**Calculated volume per atom, density and band gap of crystals that contain sulfur**

Ran 7 crystals that contain sulfur in VASP 6.6.1 with revTPSS. The table lists the resulting volume per atom, density and band gap.

| crystal | volume per atom (Å³) | density (g/cm³) | band gap (eV) |
|---|---|---|---|
| PdSeS (Pca2_1) | 20.829 | 5.779 | 0.16 |
| YbS (rock salt) | 22.161 | 7.685 | 2.12 |
| BaS (rock salt) | 33.116 | 4.247 | 2.25 |
| Mg2TeS (Cm) | 27.878 | 3.101 | 2.20 |
| HfS (WC type) | 16.828 | 10.388 | 0.00 |
| CdS (zinc blende) | 25.749 | 4.659 | 1.20 |
| TlReS4 (I4_1/amd) | 30.179 | 4.758 | 0.77 |

As density goes up, volume per atom mostly goes down. A few rows do not fit. YbS is an exception with respect to PdSeS. Its density is higher (7.685 g/cm³ against 5.779 g/cm³), but its volume per atom is larger (22.161 Å³ against 20.829 Å³). Density of YbS is higher than that of PdSeS. This is despite its larger volume per atom. The reason is mean atomic mass: 103 u for YbS, 72 u for PdSeS. Density is that mass divided by the volume per atom.